**Crystals that contain germanium and their computed band gap, density and Young's modulus**

I calculated the band gap, density and Young's modulus of 11 crystals that contain germanium with PBE+D3(BJ), using GPAW, and put the results in the table below. PBE+D3(BJ) usually gives smaller band gaps than experiment.

```
crystal	structure	band gap (eV)	density (g/cm³)	Young's modulus (GPa)
GeSnSe4	P-3m1	0.0	6.00	48.0
NaGe3	Cu3Au type	0.0	5.31	51.5
Ge2CO2	I-4m2	1.4	5.13	121.7
GeSnSe2S2	P2/m	0.3	5.07	57.6
Ge2P2Te	P-3m1	0.0	4.92	35.2
GeSeS	P6_3mc	0.0	4.89	55.9
GeSeS	C2/m	0.0	4.89	55.8
ZnGeBr6	R3	1.3	4.64	23.0
GeS2	Pa-3	0.0	4.28	62.4
GeS2	P4_2/nmc	1.0	3.44	46.7
Si4GeC7	P-6	0.3	2.87	151.1
```

For these entries the Young's modulus and the density look unrelated, at least without a clear trend one way or the other. I get the highest Young's modulus for Si4GeC7, 151.1 GPa, and the lowest Young's modulus for ZnGeBr6, 23.0 GPa.